# Maximum zone-centre phonon frequency without LO shift, lattice parameter a and density computed for crystals with the half-Heusler structure that contain antimony

Here are 6 crystals with the half-Heusler structure that contain antimony. For each I give the maximum zone-centre phonon frequency without LO shift, lattice parameter a and density as I calculated them at the LDA level with VASP. The volumes here are from LDA, which usually underestimates them slightly and so overestimates the densities.

| crystal | max. phonon at Γ, no LO shift (cm⁻¹) | a (Å) | density (g/cm³) |
|---|---|---|---|
| CdHgSb | 100.51 | 6.77 | 9.305 |
| CdAgSb | 138.81 | 6.49 | 8.326 |
| MgAgSb | 185.24 | 6.41 | 6.403 |
| HfRhSb | 210.12 | 6.19 | 11.308 |
| MgPtSb | 244.41 | 6.23 | 9.350 |
| MgNiSb | 263.41 | 5.96 | 6.428 |

Of all the crystals here, MgNiSb has the highest maximum zone-centre phonon frequency without LO shift, 263.41 cm⁻¹, and CdHgSb the lowest maximum zone-centre phonon frequency without LO shift, 100.51 cm⁻¹. There is a loose tendency for crystals with a higher maximum zone-centre phonon frequency without LO shift to have a smaller lattice parameter a. One case that goes against this is MgPtSb and HfRhSb: MgPtSb has the higher maximum zone-centre phonon frequency without LO shift of the two (244.41 cm⁻¹ against 210.12 cm⁻¹), yet its lattice parameter a of 6.23 Å is larger than the 6.19 Å of HfRhSb.